The table lists 11 crystals of two elements with their maximum atomic spin moments, calculated with PBE in VASP. All structures were taken after a relaxation with PBEsol. The mean atomic mass is not a result of the calculations. It follows from the formula.

```
crystal           mean atomic mass (u)  max. spin moment of an atom (μB)
Co2Ge (Pnma)                      63.5                               0.6
Ni3Cu (R-3m)                      59.9                               0.6
MnSi (P2_13)                      41.5                               1.0
Fe3Se4 (C2/m)                     69.1                               1.3
VS2 (Pa-3)                        38.4                               1.5
MnFe2 (C2/m)                      55.5                               1.6
Co2Cu (I4/mcm)                    60.5                               1.7
TiBr2 (fluorite)                  69.2                               1.7
Co3Ag (Pmmn)                      71.2                               1.7
CoAu4 (I4/m)                     169.4                               1.8
FeHg13 (C2/m)                    190.3                               2.7
```

With mean atomic masses of 59.9 u and 60.5 u, Ni3Cu and Co2Cu are almost equal in this respect. Their maximum atomic spin moments, 0.6 μB and 1.7 μB, are not. Crystals with a higher mean atomic mass mostly have a larger maximum atomic spin moment as well.

For Co2Ge and VS2, the mean atomic mass is 63.5 u and 38.4 u, and the maximum atomic spin moment is 0.6 μB and 1.5 μB. Here the crystal with the higher mean atomic mass has the smaller maximum atomic spin moment, against the tendency. A mean maximum atomic spin moment of 1.9 μB holds for the 3 crystals that contain iron, against 1.3 μB for the rest.